The following table holds the density of states near the Fermi level, work function and surface energy of 10 films that contain nickel. The values come from calculations in the unnamed code with PBEsol.

```
crystal            crystal structure    film  DOS within 0.2 eV of the Fermi level (states/eV per atom)  work function (eV)  surface energy (J/m²)
Al5Co2NiIr2(110)                P2/m   7.9 Å                                                        0.6                 4.5                  2.795
Ni2PtRu3(100)                   Pmma   7.4 Å                                                        1.7                 5.2                  2.782
Fe3Ni2Pt(100)                   Pmma   7.3 Å                                                        1.0                 4.9                  2.667
Al4CoNiRu2(100)               I4/mmm   8.3 Å                                                        0.8                 4.9                  2.326
ZnBe6Ni(11-20)                  R-3m   9.2 Å                                                        0.3                 5.1                  1.879
Ni3Sn(10-10)                P6_3/mmc  13.6 Å                                                        0.9                 4.5                  1.588
Al6NiCuPt2(11-20)               P3m1   8.3 Å                                                        0.4                 4.8                  1.576
NiSi2(311)                  fluorite   9.8 Å                                                        0.3                 5.0                  1.570
NiPdGe2(010)                  P2_1/m   7.0 Å                                                        0.4                 4.6                  1.508
NiCuAgSn(010)                 P2_1/m   8.6 Å                                                        0.5                 4.6                  1.106
```

A mean work function of 5.0 eV is found for the 3 crystals that contain platinum, compared with 4.7 eV for the rest. Within this table, knowing the work function of a crystal does not indicate its surface energy.